# Calculated distance to the site's neighbours and gap between filled and empty levels of point defects in crystals that contain bismuth

The table below gives the calculated distance to the site's neighbours and gap between filled and empty levels of 7 point defects in crystals that contain bismuth, obtained with HSE06 in the unnamed code.

```json
[
  {"crystal": "AlBiO3", "crystal structure": "R3c", "defect": "7.14% Sb", "mean distance to neighbours (Å)": 2.3709, "gap between filled and empty levels (eV)": 4.1},
  {"crystal": "Bi2SeO2", "crystal structure": "I4/mmm", "defect": "12.5% Te", "mean distance to neighbours (Å)": 3.5730, "gap between filled and empty levels (eV)": 0.9},
  {"crystal": "Al4Bi2O9", "crystal structure": "Pbam", "defect": "Ge-doped, cell of 30 atoms", "mean distance to neighbours (Å)": 1.9351, "gap between filled and empty levels (eV)": 2.0},
  {"crystal": "SrBi2O6", "crystal structure": "P-31m", "defect": "S-doped, cell of 27 atoms", "mean distance to neighbours (Å)": 2.4978, "gap between filled and empty levels (eV)": 2.0},
  {"crystal": "BaBiO3", "crystal structure": "R-3", "defect": "Se-doped, cell of 30 atoms", "mean distance to neighbours (Å)": 2.7284, "gap between filled and empty levels (eV)": 1.1},
  {"crystal": "Sr2Ca2BiSbO", "crystal structure": "I4mm", "defect": "As-doped, cell of 35 atoms", "mean distance to neighbours (Å)": 3.2928, "gap between filled and empty levels (eV)": 1.4},
  {"crystal": "TaBiO4", "crystal structure": "P-1", "defect": "Se-doped, cell of 24 atoms", "mean distance to neighbours (Å)": 2.5691, "gap between filled and empty levels (eV)": 3.1}
]
```

The largest gap between filled and empty levels belongs to AlBiO3 with 7.14% Sb (4.1 eV), the smallest gap between filled and empty levels to Bi2SeO2 with 12.5% Te (0.9 eV). On the whole, the gap between filled and empty levels is smaller where the distance to the site's neighbours is larger. One exception is Se-doped TaBiO4, whose distance to the site's neighbours of 2.5691 Å is larger than the 1.9351 Å of Ge-doped Al4Bi2O9, whilst its gap between filled and empty levels, 3.1 eV, is larger than 2.0 eV.